The table lists the effective electron mass, effective hole mass and formation energy of 12 crystals that contain arsenic, calculated with r2SCAN in the unnamed code. The mean atomic mass is obtained from the formula alone and is not an outcome of the calculations.

\begin{tabular}{lrrrr}
\hline
crystal & mean atomic mass (u) & electron mass (mₑ) & hole mass (mₑ) & formation energy (eV/atom) \\
\hline
Lu2VAsO8 (I-4m2) & 50.32 & 2.167 & 5.7 & -2.9192 \\
Mg2Sb3AsO12 (Cmm2) & 37.82 & 0.304 & 1.8 & -1.8730 \\
ScAl2Ga3As6 (P31m) & 63.14 & 0.102 & 0.3 & -0.5821 \\
LiGa3As2Se2 (P-4m2) & 65.49 & 0.114 & 0.3 & -0.7442 \\
Al6Sb3AsP2 (P31m) & 55.34 & 0.167 & 0.3 & -0.4086 \\
MgSiSbAs (P-4) & 62.27 & 0.517 & 0.2 & -0.2515 \\
Ga3As2P (Cmc2\_1) & 65.00 & 0.161 & 0.2 & -0.4682 \\
Ga6SbAs2P3 (Pm) & 65.24 & 0.091 & 0.2 & -0.4179 \\
Zn3Ga3Sb2AsS3 (Cm) & 68.33 & 0.149 & 0.2 & -0.5541 \\
AlGa4Sb3AsP (P1) & 77.71 & 0.189 & 0.1 & -0.3177 \\
Al4GaIn5Sb8As2 (C2) & 93.78 & 0.053 & 0.1 & -0.2686 \\
Cd2SiGeAs4 (I-4) & 78.15 & 0.049 & 0.1 & -0.1820 \\
\hline
\end{tabular}

The formation energy ranges from -2.9192 eV/atom for Lu2VAsO8 to -0.1820 eV/atom for Cd2SiGeAs4. As a rule, a higher formation energy goes with a smaller effective hole mass, though not in every case. Compare Al6Sb3AsP2 (formation energy -0.4086 eV/atom, effective hole mass 0.3 mₑ) with Zn3Ga3Sb2AsS3 (formation energy -0.5541 eV/atom, effective hole mass 0.2 mₑ). The formation energy is higher for Al6Sb3AsP2, but the effective hole mass is larger, contrary to the tendency.